# Summary of ionisation energy, mean nearest-neighbour distance and electron affinity for films with (110) faces that contain sulfur

All values in the table are calculated. They cover the ionisation energy, mean nearest-neighbour distance and electron affinity of 13 films with (110) faces that contain sulfur and come from PBEsol runs in Quantum ESPRESSO 7.5.

| crystal | crystal structure | film | ionisation energy (eV) | mean nearest-neighbour distance (Å) | electron affinity (eV) |
|---|---|---|---|---|---|
| CsKS(110) | half-Heusler | 5.5 Å | 3.1 | 3.1221 | 1.3 |
| BaS(110) | rock salt | 11.2 Å | 3.7 | 3.0686 | 2.2 |
| Ba3Sr2S5(110) | – | 11 Å, Sr at the surface | 4.1 | 3.0038 | 2.5 |
| Ba3Pb2S5(110) | – | 11 Å, Pb at the surface | 5.2 | 2.9695 | 4.6 |
| Ba3Ca2S5(110) | – | 11 Å, Ca at the surface | 4.5 | 2.9383 | 3.1 |
| Pb3SeS2(110) | I4/mmm | 11.9 Å | 4.4 | 2.7639 | 3.4 |
| Pb5TeS4(110) | I4/m | 6.7 Å | 4.2 | 2.7363 | 3.5 |
| MgS(110) | rock salt | 5.5 Å | 4.7 | 2.5356 | 4.0 |
| HgS(110) | zinc blende | 18.7 Å | 5.5 | 2.5080 | 5.3 |
| CdS(110) | zinc blende | 10.3 Å | 5.9 | 2.4834 | 4.4 |
| CdZnS2(110) | I-42d | 6.0 Å | 6.0 | 2.3153 | 3.9 |
| TiS2(110) | I-42d | 7.6 Å | 6.6 | 2.2500 | 5.5 |
| Zn3SO2(110) | Cmc2_1 | 15.3 Å | 6.4 | 2.0109 | 4.8 |

Of these crystals, TiS2(110) has the largest electron affinity, at 5.5 eV, whilst CsKS(110) has the smallest electron affinity, at 1.3 eV. In most cases a crystal with a larger electron affinity also has a higher ionisation energy. Compare Ba3Pb2S5(110) and CdZnS2(110): 4.6 eV against 3.9 eV for the electron affinity, but 5.2 eV against 6.0 eV for the ionisation energy, so the ionisation energy of Ba3Pb2S5(110) is lower despite its larger electron affinity.